### Table of maximum atomic spin moment and maximum gap near the Fermi level, point defects in crystals that contain yttrium

9 point defects in crystals that contain yttrium are listed below with their maximum atomic spin moment and maximum gap near the Fermi level. All values were calculated with LDA in SIESTA. The crystal structures were relaxed beforehand with r2SCAN.

| crystal | crystal structure | defect | max. spin moment of an atom (μB) | max. gap near the Fermi level (eV) |
|---|---|---|---|---|
| YTaGe2O8 | I-4m2 | Ge vacancy (site 2 of 2), cell of 35 atoms | 0.741 | 2.74 |
| YClO | P4/nmm | N-doped, cell of 24 atoms | 0.711 | 3.86 |
| Y2TaNbO8 | C2 | Y vacancy (site 1 of 2), cell of 23 atoms | 0.612 | 2.98 |
| YPO4 | I4_1/amd | Y vacancy, cell of 35 atoms | 0.427 | 5.38 |
| YAlO3 | R32 | Y interstitial, cell of 41 atoms | 0.304 | 2.48 |
| YInN2 | Cmmm | 6.25% C | 0.273 | 0.64 |
| YTaO4 | P2/c | Sn-doped, cell of 24 atoms | 0.260 | 3.99 |
| Y2Ti2O7 | Fd-3m | Li interstitial, cell of 45 atoms | 0.224 | 2.63 |
| Y2Si2O7 | C2/m | Sr-doped, cell of 33 atoms | 0.221 | 4.66 |

No clear relation between the maximum atomic spin moment and the maximum gap near the Fermi level is seen in this table. The maximum atomic spin moment of the Li interstitial in Y2Ti2O7 and of Sr-doped Y2Si2O7 is almost equal, 0.224 μB against 0.221 μB. The maximum gap near the Fermi level is not: 2.63 eV against 4.66 eV.